### A look at the densities of states near the Fermi level of crystals that contain cobalt

I ran RPBE calculations in SIESTA for 6 crystals that contain cobalt, and the table collects the resulting densities of states near the Fermi level. The geometries were relaxed beforehand, using PBEsol. Unlike the other values, the mean atomic mass comes straight from the chemical formula.

| crystal | structure | DOS within 0.2 eV of the Fermi level (states/eV per atom) | mean atomic mass (u) |
|---|---|---|---|
| TiCo | CsCl type | 0.9 | 53.4 |
| TiNbAl2Co4 | Pmm2 | 0.9 | 53.8 |
| FeCo | Cmmm | 0.8 | 57.4 |
| CoW2B2 | Immm | 0.5 | 89.6 |
| CoNiSiGe | P2_1 | 0.4 | 54.6 |
| VCoSi4 | R-3m | 0.4 | 37.0 |

The mean atomic mass barely separates TiNbAl2Co4 (53.8 u) from CoNiSiGe (54.6 u). The density of states near the Fermi level does, at 0.9 states/eV per atom against 0.4 states/eV per atom. Knowing the mean atomic mass of a crystal in this table does not help much in guessing its density of states near the Fermi level.